## Table of density, elastic constant C44 and elastic constant C11 for crystals of space group Fm-3m

For each of 11 crystals of space group Fm-3m the table gives density, elastic constant C44 and elastic constant C11 from PBE calculations run in the unnamed plane-wave code.

| crystal | density (g/cm³) | C44 (GPa) | C11 (GPa) |
|---|---|---|---|
| MnFePd6 | 10.452 | 90.10 | 208.55 |
| Cu6PtAs | 10.307 | 58.86 | 179.81 |
| Ba2NaRuO6 | 5.690 | 36.67 | 146.59 |
| Lu2Sc6CN | 5.315 | 31.03 | 108.01 |
| Sr2MgMoO6 | 5.139 | 82.54 | 229.05 |
| Cs2ZnMoF6 | 3.752 | 0.13 | 19.43 |
| Rb2TaCl6 | 3.419 | 6.11 | 15.16 |
| ZrNiF6 | 3.327 | 17.94 | 191.88 |
| ZrZnF6 | 3.319 | 16.53 | 161.59 |
| ZrMnF6 | 3.012 | 12.15 | 149.01 |
| Li6MnCl8 | 2.263 | 20.12 | 42.94 |

- A higher elastic constant C44 generally goes with a higher density here, though not in every case.
- Not every pair fits. Although the elastic constant C44 of Li6MnCl8 is higher than that of Cs2ZnMoF6 (20.12 GPa, 0.13 GPa), its density, 2.263 g/cm³, is lower than the 3.752 g/cm³ of Cs2ZnMoF6.
- Averaged over the 4 crystals that contain fluorine, the density is 3.353 g/cm³, against 6.084 g/cm³ for the rest.
- The highest density belongs to MnFePd6, at 10.452 g/cm³, and the lowest density to Li6MnCl8, at 2.263 g/cm³.

PBE tends to overestimate volumes slightly. The densities are therefore slightly below measured ones.